# Table of density, shear modulus and minimum optical phonon frequency for crystals of space group I-4 that contain phosphorus

Listed here are 11 crystals of space group I-4 that contain phosphorus with their density, shear modulus and minimum optical phonon frequency. I obtained every value from MACE-MPA-0 calculations run in MACE.

```
crystal,density (g/cm³),shear modulus (GPa),min. optical phonon at Γ (cm⁻¹)
BPS4,2.415,21.8,114.7
ScZn2PN4,4.715,67.7,144.3
AlGa4P5,3.666,41.8,104.3
Zn2InPN4,5.780,74.0,139.1
Ga5SbP4,4.405,42.3,88.3
Al5SbP4,2.846,42.1,115.3
AlIn4SbP4,4.553,29.0,64.8
In5SbP4,4.833,25.3,62.8
AlPS4,2.201,15.9,94.8
AlPSe4,3.685,10.8,50.0
Al5As4P,3.390,37.6,117.3
```

- On the whole, the shear modulus rises with the minimum optical phonon frequency, though not for every pair.
- BPS4 and Ga5SbP4 go against this: BPS4 has the higher minimum optical phonon frequency of the two (114.7 cm⁻¹ against 88.3 cm⁻¹), yet its shear modulus is lower (21.8 GPa against 42.3 GPa).
- There is a further exception in my results. For AlPS4 I obtain a minimum optical phonon frequency of 94.8 cm⁻¹ and a shear modulus of 15.9 GPa, whereas for AlIn4SbP4 the values are 64.8 cm⁻¹ and 29.0 GPa. So AlPS4 has the higher minimum optical phonon frequency, yet its shear modulus is lower than that of AlIn4SbP4.
- In the series Al5SbP4 42.1 GPa, Ga5SbP4 42.3 GPa, In5SbP4 25.3 GPa, the shear modulus goes up at some steps and down at others.
- The shear modulus ranges from 10.8 GPa for AlPSe4 to 74.0 GPa for Zn2InPN4.